Table of densities for crystals of three elements

PBE calculations in the unnamed plane-wave code supplied the densities of the 12 crystals of three elements in the following table. Mean atomic masses were obtained from the formulae rather than computed.

| crystal | density (g/cm³) | mean atomic mass (u) |
|---|---|---|
| SrMg6Mo (P4/mmm) | 2.915 | 41.17 |
| BaCd3Se4 (P6/mmm) | 5.541 | 98.81 |
| BeCd2S3 (Cc) | 4.273 | 55.00 |
| GaAl3As4 (P-43m) | 3.969 | 56.29 |
| Sn2Pb3Se5 (R-3m) | 7.135 | 125.39 |
| Cs3Sc2Hf (P6/mmm) | 4.406 | 111.19 |
| TiMo2Ge6 (Immm) | 7.955 | 75.06 |
| SrFeO4 (P6/mmm) | 5.079 | 34.58 |
| AlFeB3 (cubic perovskite) | 3.470 | 23.05 |
| MgTl2Se2 (P4/mmm) | 6.071 | 118.20 |
| GaIn3As4 (I-42m) | 5.288 | 89.23 |
| NbVTe4 (P-3m1) | 6.415 | 109.04 |

The highest density belongs to TiMo2Ge6 (7.955 g/cm³) and the lowest to SrMg6Mo (2.915 g/cm³). Sorting the table by mean atomic mass shows the density increasing for the most part.

The tendency fails for Cs3Sc2Hf relative to TiMo2Ge6: the mean atomic mass is higher for Cs3Sc2Hf (111.19 u, as against 75.06 u), whereas the density is lower (4.406 g/cm³, as against 7.955 g/cm³). Density is mean atomic mass over volume per atom, so the larger volume per atom of Cs3Sc2Hf (41.9 Å³ against 15.7 Å³ for TiMo2Ge6) accounts for its lower density, even though its atoms are heavier. Dividing the table by whether the crystals contain selenium gives a mean density of 6.249 g/cm³ for the 3 that do and 4.863 g/cm³ for those that do not.